**Results for crystals with the rock-salt structure: density and band gap**

I computed the density and band gap for 7 crystals with the rock-salt structure with PBE0, using VASP 6.6.1, and collect the results in the following table.

```
crystal,density (g/cm³),band gap (eV)
EuS,5.78,1.2
BaS,4.24,3.7
NaI,3.68,5.3
CsH,3.43,4.0
RbBr,3.28,6.2
NaF,2.79,9.2
KCl,1.95,7.2
```

- In most cases, the crystal with the higher density has the smaller band gap.
- Not every pair follows this. For NaI the density is 3.68 g/cm³ and for CsH it is 3.43 g/cm³, so NaI has the higher density, yet the band gap of NaI, 5.3 eV, is larger than that of CsH, 4.0 eV.
- The band gap ranges from 1.2 eV for EuS up to 9.2 eV for NaF.